## Substitution energy, change in volume per atom and distance to the site's neighbours for antimony-doped crystals

Calculations with PET-OMat-S in UPET provided the substitution energy, change in volume per atom and distance to the site's neighbours for the 8 antimony-doped crystals in the following table.

| crystal | crystal structure | defect | substitution energy (eV) | change in volume (%) | mean distance to neighbours (Å) |
|---|---|---|---|---|---|
| Ge3N4 | P6_3/m | Sb-doped, cell of 28 atoms | 2.8 | 2.7 | 1.9834 |
| Cr2CuSe4 | spinel | Sb-doped, cell of 28 atoms | 1.0 | 5.6 | 2.6711 |
| MgZn2Cd2O5 | R3m | Sb-doped, cell of 30 atoms | 0.5 | 0.3 | 2.1527 |
| In2AsP | Pmn2_1 | Sb-doped, cell of 32 atoms | 0.4 | 1.4 | 2.8084 |
| La2TiPbO6 | R-3 | Sb-doped, cell of 40 atoms | 5.1 | 1.5 | 2.0229 |
| CeCu2Ge2 | I4/mmm | Sb-doped, cell of 25 atoms | 0.3 | 2.3 | 2.6380 |
| Si7Ge | R3 | Sb-doped, cell of 32 atoms | 0.4 | 1.5 | 2.6340 |
| Na2Mn2AsP | P4mm | Sb-doped, cell of 24 atoms | 1.3 | 5.2 | 2.6112 |

Where the distance to the site's neighbours is larger, the substitution energy is in most cases lower. One case against the tendency: Sb-doped Cr2CuSe4, with a larger distance to the site's neighbours than Sb-doped Si7Ge (2.6711 Å against 2.6340 Å), has a substitution energy of 1.0 eV, which is higher than the 0.4 eV of Sb-doped Si7Ge. Among these crystals, the highest substitution energy belongs to Sb-doped La2TiPbO6, at 5.1 eV, and the lowest to Sb-doped CeCu2Ge2, at 0.3 eV.

The defects are neutral, and their energies are for atoms exchanged with the pure elements.